We report here the change in volume per atom, maximum atomic spin moment, maximum gap near the Fermi level and distance to the site's neighbours of 8 chlorine-doped crystals, as calculated at the HSE06 level in the unnamed code.

| crystal | crystal structure | defect | change in volume (%) | max. spin moment of an atom (μB) | max. gap near the Fermi level (eV) | mean distance to neighbours (Å) |
|---|---|---|---|---|---|---|
| Ba3SrTa2O9 | P6_3/m | Cl-doped, cell of 30 atoms | 2.5 | 0.2 | 3.9 | 3.0650 |
| Mg2GaCuSe4 | I-42m | Cl-doped, cell of 40 atoms | 1.1 | 0.3 | 1.1 | 2.7220 |
| ZnAg2GeSe4 | I-4 | Cl-doped, cell of 32 atoms | 1.1 | 0.2 | 0.6 | 2.7215 |
| MgCu2SiSe4 | Pmn2_1 | Cl-doped, cell of 32 atoms | 1.2 | 0.3 | 1.2 | 2.6001 |
| BaLa2PdO5 | P4/mbm | Cl-doped, cell of 36 atoms | 3.8 | 0.7 | 2.3 | 2.3314 |
| CaTiGeO5 | C2/c | Cl-doped, cell of 32 atoms | 3.9 | 0.7 | 2.9 | 2.1765 |
| SiN2 | Pa-3 | Cl-doped, cell of 48 atoms | 2.3 | 0.3 | 2.9 | 2.0680 |
| BeAg2SnSe4 | I-4 | Cl-doped, cell of 32 atoms | 1.1 | 0.2 | 0.7 | 1.9973 |

Crystals with a larger change in volume per atom generally have a larger maximum gap near the Fermi level as well. This tendency is not without exceptions. Cl-doped BaLa2PdO5 has a larger change in volume per atom than Cl-doped SiN2 (3.8 % against 2.3 %), yet its maximum gap near the Fermi level is smaller (2.3 eV against 2.9 eV). Of the crystals considered, Cl-doped Ba3SrTa2O9 has the largest maximum gap near the Fermi level, at 3.9 eV, whereas Cl-doped ZnAg2GeSe4, at 0.6 eV, has the smallest.